## Layer spacing and effective electron mass for a set of sheets that contain sulfur

The table below lists 16 sheets that contain sulfur with their layer spacing and effective electron mass, all calculated with PBE+D3(BJ) in GPAW.

```
crystal        form  layer spacing (Å)  electron mass (mₑ)
Ga3Se2S    2 layers              7.896                0.17
GaInSeS    3 layers              8.008                0.17
In4Te2SeS  2 layers              8.438                0.17
Ga2SeS     4 layers              7.801                0.18
InS        4 layers              8.027                0.20
PtS2       2 layers              4.786                0.37
GeS2       3 layers              5.453                0.24
Sn3Se4S2   2 layers              5.983                0.33
GaInS2     4 layers              7.875                0.21
WTeS       3 layers              6.416                0.70
Hf2TiSnS8  2 layers              5.758                0.36
ZnPS3      3 layers              6.397                0.24
Hf3TeS5    2 layers              6.098                0.40
HfPtSe3S   2 layers              5.898                0.40
In2SeS     4 layers              8.182                0.17
HfS2       5 layers              5.781                0.45
```

With layer spacings of 6.416 Å and 6.397 Å, WTeS and ZnPS3 are almost level, but the effective electron mass separates them clearly: 0.70 mₑ against 0.24 mₑ. The layer spacing and the effective electron mass mostly move in opposite directions here. A crystal with a larger layer spacing usually has a smaller effective electron mass. For WTeS against GeS2 it works the other way: the larger layer spacing belongs to WTeS (6.416 Å against 5.453 Å), but the effective electron mass of WTeS is larger (0.70 mₑ against 0.24 mₑ).